For 8 crystals that contain germanium, the densities given here come from SevenNet-l3i5 calculations run in SevenNet 0.13.0. The mean atomic mass needs no calculation of the crystal and is derived from the formula alone.

| crystal | structure | mean atomic mass (u) | density (g/cm³) |
|---|---|---|---|
| Si3Ge3N8 | R-3m | 30 | 5.3 |
| Pd4SiGe | Pmc2_1 | 88 | 9.7 |
| CoNi3Ge8 | P4/mmm | 68 | 7.4 |
| MgGe2O5 | Cmcm | 31 | 4.7 |
| GeF2 | Pnma | 37 | 3.8 |
| YGe | Cmcm | 81 | 5.8 |
| NiPdPt4Ge3 | Pm | 129 | 13.9 |
| Ge2Pb2Te2SeS | Pmm2 | 116 | 6.6 |

The density ranges from 3.8 g/cm³ for GeF2 to 13.9 g/cm³ for NiPdPt4Ge3. Where the density is higher, the mean atomic mass is mostly higher too. The tendency does not hold for Si3Ge3N8 and GeF2. With a higher density (5.3 g/cm³ against 3.8 g/cm³), Si3Ge3N8 still has a lower mean atomic mass (30 u against 37 u). Despite heavier atoms, GeF2 has the lower density. The reason is the volume per atom: 16.022 Å³ for GeF2 against 9.302 Å³ for Si3Ge3N8. Density is the mean atomic mass divided by that volume.